**Computed band gap, density and volume per atom of crystals that contain hafnium**

Below are the band gap, density and volume per atom of 13 crystals that contain hafnium. None of these numbers are measured. They come from AM05 calculations done in Quantum ESPRESSO 7.5.

```
crystal    structure  band gap (eV)  density (g/cm³)  volume per atom (Å³)
Hf2NbC2N        P3m1           0.00           11.668                 11.57
Hf2N       CdI2 type           0.00           13.506                 15.20
HfWO4         P4/mmm           0.00           11.561                 10.21
SrHfO3        I4/mcm           4.16            7.669                 13.60
HfGeO4         P-4m2           1.22            8.363                 10.43
HfSnPb2O6     P4/mmm           2.38            9.716                 13.80
Zr2HfCN2        P3m1           0.00            9.271                 11.97
Ba2HfTiO6      Fm-3m           2.48            7.369                 13.45
HfTiO4          Cmmm           2.16            7.017                 11.45
HfMoN2         P-6m2           0.00           11.740                 10.69
HfTiO4         P-4m2           2.51            7.780                 10.33
HfO2        fluorite           3.80           10.955                 10.64
Hf2C       CdI2 type           0.00           12.682                 16.11
```

- Splitting the table helps here: the 8 crystals that contain oxygen average 2.34 eV in band gap, the others 0.00 eV.
- Crystals with a higher density tend to have a smaller band gap, though this is a tendency rather than a strict rule.
- The trend does not hold everywhere. HfO2 has a higher density than HfTiO4 (Cmmm) (10.955 g/cm³ vs. 7.017 g/cm³), and still its band gap (3.80 eV) is larger than that of HfTiO4 (Cmmm) (2.16 eV).